Computed mean nearest-neighbour distances for a set of crystals of space group P4/mmm

The following values of mean nearest-neighbour distances for 10 crystals of space group P4/mmm are calculated, not measured. The calculations used rev-vdW-DF2 as implemented in CP2K. Mean atomic masses are taken from the chemical formula rather than from the calculations.

| crystal | mean atomic mass (u) | mean nearest-neighbour distance (Å) |
|---|---|---|
| CuAu | 130 | 2.73 |
| NaBi | 116 | 3.46 |
| TiNbPb2O6 | 65 | 2.16 |
| BaPd2P2 | 82 | 2.66 |
| ScHfCu2 | 88 | 2.79 |
| PtRh | 149 | 2.75 |
| SiH2Se | 27 | 1.87 |
| ScHfAg2 | 110 | 2.94 |
| RbLiI2 | 87 | 3.44 |
| Hf3TiN4 | 80 | 2.19 |

Crystals with a larger mean nearest-neighbour distance generally have a higher mean atomic mass as well, though not without exception. Compare RbLiI2 and CuAu: the mean nearest-neighbour distance is larger for RbLiI2 (3.44 Å as opposed to 2.73 Å), yet the mean atomic mass of RbLiI2 is lower, at 87 u against 130 u.

The same departure is seen for NaBi relative to PtRh, where NaBi has the larger mean nearest-neighbour distance (3.46 Å against 2.75 Å) and yet a mean atomic mass that is lower (116 u versus 149 u). ScHfCu2 and PtRh are well matched in mean nearest-neighbour distance (2.79 Å, 2.75 Å) yet far apart in mean atomic mass (88 u, 149 u).